Transverse speed of sound, band gap and lattice parameter a of crystals of space group P-43m

The transverse speed of sound, band gap and lattice parameter a of 11 crystals of space group P-43m were calculated with HSE06 in the unnamed plane-wave code and are listed below. The mean atomic mass is not a calculated result. It follows from the formula. Some of these crystals exist only on paper, and calculations of this kind do not show which of them can be made.

```json
[
  {"crystal": "MgBe7C4", "transverse speed of sound (km/s)": 7.813, "mean atomic mass (u)": 11.29, "band gap (eV)": 1.72, "a (Å)": 4.48},
  {"crystal": "ScAl3N4", "transverse speed of sound (km/s)": 5.170, "mean atomic mass (u)": 22.74, "band gap (eV)": 4.47, "a (Å)": 4.49},
  {"crystal": "Sc3AlN4", "transverse speed of sound (km/s)": 4.067, "mean atomic mass (u)": 27.23, "band gap (eV)": 3.75, "a (Å)": 4.74},
  {"crystal": "Zn3GaN4", "transverse speed of sound (km/s)": 2.520, "mean atomic mass (u)": 40.24, "band gap (eV)": 0.00, "a (Å)": 4.55},
  {"crystal": "BeCu3S4", "transverse speed of sound (km/s)": 2.844, "mean atomic mass (u)": 40.99, "band gap (eV)": 0.00, "a (Å)": 5.11},
  {"crystal": "In3BN4", "transverse speed of sound (km/s)": 3.587, "mean atomic mass (u)": 51.41, "band gap (eV)": 0.81, "a (Å)": 4.63},
  {"crystal": "ZrTi3Ni4Ge4", "transverse speed of sound (km/s)": 3.666, "mean atomic mass (u)": 63.34, "band gap (eV)": 0.84, "a (Å)": 5.67},
  {"crystal": "Zr3TiNi4Ge4", "transverse speed of sound (km/s)": 3.544, "mean atomic mass (u)": 70.57, "band gap (eV)": 0.82, "a (Å)": 5.79},
  {"crystal": "Ti4Ni3PtGe4", "transverse speed of sound (km/s)": 3.358, "mean atomic mass (u)": 71.10, "band gap (eV)": 0.50, "a (Å)": 5.69},
  {"crystal": "BeCu3Te4", "transverse speed of sound (km/s)": 1.399, "mean atomic mass (u)": 88.76, "band gap (eV)": 0.00, "a (Å)": 5.80},
  {"crystal": "Ti4NiPt3Ge4", "transverse speed of sound (km/s)": 2.869, "mean atomic mass (u)": 93.83, "band gap (eV)": 1.07, "a (Å)": 5.85}
]
```

MgBe7C4 has the highest transverse speed of sound in the table, 7.813 km/s, and BeCu3Te4 the lowest, 1.399 km/s. Crystals with a higher transverse speed of sound mostly have a larger band gap as well. This does not hold for In3BN4 and Ti4NiPt3Ge4. The transverse speed of sound of In3BN4, 3.587 km/s, exceeds the 2.869 km/s of Ti4NiPt3Ge4, but the band gap of In3BN4 is smaller: 0.81 eV against 1.07 eV.